For 7 films that contain nickel, the surface energy, work function and density of states near the Fermi level were calculated with PBE in GPAW 26.7.0, and the table gathers the results.

| crystal | crystal structure | film | surface energy (J/m²) | work function (eV) | DOS within 0.2 eV of the Fermi level (states/eV per atom) |
|---|---|---|---|---|---|
| Al3NiRu(110) | I4mm | 4.4 Å | 1.597 | 4.6 | 0.560 |
| TiNiSi(100) | P4/nmm | 3.6 Å | 2.287 | 4.2 | 1.231 |
| Fe3Ni(111) | Cu3Au type | 6.2 Å | 2.129 | 4.8 | 1.308 |
| NiRu(110) | P4/mmm | 16.5 Å | 2.498 | 4.9 | 1.552 |
| NiPdSi2(100) | Pmn2_1 | 3.4 Å | 1.378 | 4.7 | 0.457 |
| CoNiSi4(101) | P4/mmm | 12.4 Å | 1.302 | 4.9 | 0.272 |
| NiRuSi4(101) | P4/mmm | 12.8 Å | 0.966 | 5.0 | 0.352 |

CoNiSi4(101) has the lowest density of states near the Fermi level in the set, 0.272 states/eV per atom, while that of NiRu(110) is the highest, at 1.552 states/eV per atom. Crystals with a higher density of states near the Fermi level tend to have a higher surface energy as well. The rule does not hold for every pair. Fe3Ni(111) has a higher density of states near the Fermi level than TiNiSi(100) (1.308 states/eV per atom against 1.231 states/eV per atom), yet a lower surface energy (2.129 J/m² against 2.287 J/m²). Among the 4 crystals that contain silicon, the mean density of states near the Fermi level is 0.578 states/eV per atom, compared with 1.140 states/eV per atom among the others.